# Table of density, mean nearest-neighbour distance and effective hole mass: crystals that contain germanium

The density, mean nearest-neighbour distance and effective hole mass of 12 crystals that contain germanium were computed in VASP at the LAK level and are listed here.

```
crystal    structure  density (g/cm³)  mean nearest-neighbour distance (Å)  hole mass (mₑ)
Si4GeSn         P3m1             3.57                                 2.43             0.2
Si2Ge3Sn          Cm             4.40                                 2.47             0.1
GeC7           P-43m             4.43                                 1.66             0.3
Ti2SiGeO8       C2/m             4.62                                 1.85             1.8
Ti3GeO8           P2             4.66                                 1.90             1.6
Si3GeO8           P2             4.86                                 1.77             1.1
Zr3GeO8         Pmmm             5.32                                 2.04             2.2
Si2GeSnO8       Immm             5.56                                 1.83             1.4
Ge2O3         P2_1/c             5.64                                 1.92             1.7
HfSi2GeO8      I-4m2             5.94                                 1.69             1.9
HfGe2SnO8       Cmm2             7.18                                 1.94             1.7
Hf2SiGeO8      I-4m2             7.19                                 1.76             2.6
```

The highest density in the table belongs to Hf2SiGeO8, at 7.19 g/cm³, and the lowest to Si4GeSn, at 3.57 g/cm³. The effective hole mass and the density mostly rise together across the table. The tendency fails for Ti2SiGeO8 and Si2GeSnO8. Although Ti2SiGeO8 has the larger effective hole mass, 1.8 mₑ against 1.4 mₑ, its density of 4.62 g/cm³ is lower than the 5.56 g/cm³ of Si2GeSnO8. The comparison of Zr3GeO8 with HfGe2SnO8 gives one more exception. Although Zr3GeO8 has the larger effective hole mass (2.2 mₑ against 1.7 mₑ), its density is lower than that of HfGe2SnO8 (5.32 g/cm³ against 7.18 g/cm³). The 3 crystals that contain hafnium have a mean density of 6.77 g/cm³, the others one of 4.78 g/cm³.